# Computed bulk modulus and Debye temperature across crystals of space group Fm-3m

The table lists the bulk modulus and Debye temperature of 18 crystals of space group Fm-3m, calculated with PET-MAD-S 1.6 in UPET 0.3.1.

```
crystal,bulk modulus (GPa),elastic Debye temperature (K)
TaMo3,179,355.6
Cs2NaScCl6,23,235.6
Cs2SBrF6,17,169.1
TaW3,212,314.5
Cs2CdPbBr6,24,147.7
K2PtCl6,16,175.9
Y6Tl2SiC,69,295.0
Ta3W,162,203.6
Cs2SnPbCl6,24,162.1
Cs2MgZnF6,74,352.3
Cs2LaAgCl6,24,161.9
Ta3Mo,161,245.9
Cs2SrPbF6,43,229.8
K2CaMgF6,64,448.8
Li3In,24,227.9
BaSrTi2O6,171,644.4
Cs2SnI6,10,91.3
Ba2CaMoO6,116,459.9
```

TaW3 has the highest bulk modulus (212 GPa), while Cs2SnI6 has the lowest bulk modulus (10 GPa). On the whole, the bulk modulus rises with the Debye temperature. K2CaMgF6 and Ta3W run against this: K2CaMgF6 has the higher Debye temperature (448.8 K against 203.6 K), yet its bulk modulus is lower, 64 GPa against 162 GPa. K2PtCl6 relative to Cs2CdPbBr6 is a further case. Its Debye temperature is higher (175.9 K and 147.7 K respectively), whereas its bulk modulus is lower (16 GPa and 24 GPa respectively). Splitting the table, the 4 crystals that contain tantalum give a mean bulk modulus of 178 GPa, and the rest give 50 GPa. Compare TaMo3 and Cs2MgZnF6: close in Debye temperature (355.6 K, 352.3 K), they are well apart in bulk modulus (179 GPa, 74 GPa).